Band gaps for a set of crystals of two elements

The table below lists the calculated band gaps of 9 crystals of two elements, obtained with HISS in the unnamed plane-wave code. These values were computed on structures relaxed beforehand with r2SCAN+rVV10. Keep in mind that the mean atomic mass follows from the formula alone.

| crystal | structure | mean atomic mass (u) | band gap (eV) |
|---|---|---|---|
| CO2 | Cmce | 14.7 | 9.5 |
| CO2 | P4_2/mnm | 14.7 | 9.5 |
| CS2 | rutile | 25.4 | 4.1 |
| CS2 | Pa-3 | 25.4 | 4.4 |
| NiO2 | CdI2 type | 30.2 | 3.0 |
| MoO3 | P2_1/m | 36.0 | 3.9 |
| SnO | Pmn2_1 | 67.4 | 2.4 |
| Te2C | Pa-3 | 89.1 | 1.9 |
| PbO | P4/nmm | 111.6 | 2.2 |

- Among the crystals, 5 contain carbon. Their mean band gap is 5.9 eV, while that of the others is 2.9 eV.
- As a rule, though not without exceptions, a larger band gap goes with a lower mean atomic mass in this table.
- Compare MoO3 with NiO2. With 3.9 eV against 3.0 eV, MoO3 has the larger band gap, and still its mean atomic mass is higher: 36.0 u against 30.2 u.